### Surface energy and mean nearest-neighbour distance of films with (010) faces that contain germanium

This table brings together 15 films with (010) faces that contain germanium and their surface energy and mean nearest-neighbour distance. The numbers come from PBE calculations run in GPAW.

```
crystal         crystal structure    film  surface energy (J/m²)  mean nearest-neighbour distance (Å)
YGe(010)                     Cmcm  21.5 Å                   0.95                                 2.85
ScGe(010)                    Cmcm   5.1 Å                   1.02                                 2.77
Ge4SnTe4S(010)                 Cm   4.2 Å                   0.16                                 2.71
W2SiGe3(010)                 Amm2   7.0 Å                   1.75                                 2.57
WMoSi3Ge(010)                Amm2   6.9 Å                   2.04                                 2.55
VWSi2Ge2(010)                Cmmm   8.0 Å                   1.63                                 2.55
PdGe(010)                    Pnma   3.6 Å                   0.88                                 2.54
Ge3TeSeS(010)                  Cm   4.0 Å                   0.15                                 2.54
PdRuGe2(010)               Pmn2_1  11.6 Å                   1.87                                 2.51
Pt2SiGe(010)               P2_1/m   5.5 Å                   1.23                                 2.43
NiPdGe2(010)               P2_1/m   7.1 Å                   1.22                                 2.38
MoGeO4(010)                  Cmmm  13.4 Å                   0.74                                 1.91
VGeO4(010)                   Cmmm   9.7 Å                   0.39                                 1.87
SiGeO4(010)                  Cmmm   6.2 Å                   0.69                                 1.80
SiGeC(010)                   C2/m   6.9 Å                   1.09                                 1.79
```

Looking down the surface energy column, the largest value belongs to WMoSi3Ge(010) (2.04 J/m²) and the smallest to Ge3TeSeS(010) (0.15 J/m²). Knowing the surface energy of a crystal here tells you little about its mean nearest-neighbour distance. Taking the 3 crystals that contain tungsten on their own, their surface energy averages 1.81 J/m². For the remaining crystals the mean is 0.87 J/m².